**A table of maximum atomic spin moment and gap between filled and empty levels for point defects in crystals that contain titanium**

For this part of the report we calculated the maximum atomic spin moment and gap between filled and empty levels of 9 point defects in crystals that contain titanium using LAK in VASP 6.6.1, and the results are collected in the table. The geometries were relaxed first, using r2SCAN, and then kept fixed for these calculations.

| crystal | crystal structure | defect | max. spin moment of an atom (μB) | gap between filled and empty levels (eV) |
|---|---|---|---|---|
| TiSiC2 | P3m1 | Fe-doped, cell of 48 atoms | 3.24 | 0.00 |
| TiGeO4 | P-42_1m | Ge vacancy, cell of 23 atoms | 0.88 | 0.16 |
| Ti2GaCuO6 | R3 | Pd-doped, cell of 40 atoms | 0.87 | 0.00 |
| HfTiS4 | Pc | Cl-doped, cell of 24 atoms | 0.80 | 0.19 |
| Ti3SnO8 | Immm | 12.5% N | 0.61 | 1.32 |
| MgZrTiO5 | Amm2 | 10% N | 0.57 | 1.26 |
| Ti5SiN8 | I-4 | Ti vacancy (site 1 of 2), cell of 27 atoms | 0.50 | 0.23 |
| PbTiO3 | P4mm | 25% In | 0.43 | 0.72 |
| Zr2HfTiO8 | I-4 | Sb-doped, cell of 48 atoms | 0.25 | 0.66 |

Crystals with a larger gap between filled and empty levels mostly have a smaller maximum atomic spin moment. One case that goes against this is Ti3SnO8 with 12.5% N compared with Sb-doped Zr2HfTiO8. With a gap between filled and empty levels of 1.32 eV against 0.66 eV, Ti3SnO8 with 12.5% N has the larger gap between filled and empty levels, but its maximum atomic spin moment of 0.61 μB is larger than the 0.25 μB of Sb-doped Zr2HfTiO8. We split the table into the 6 crystals that contain oxygen and the others. The mean gap between filled and empty levels is 0.69 eV for the first group and 0.14 eV for the second.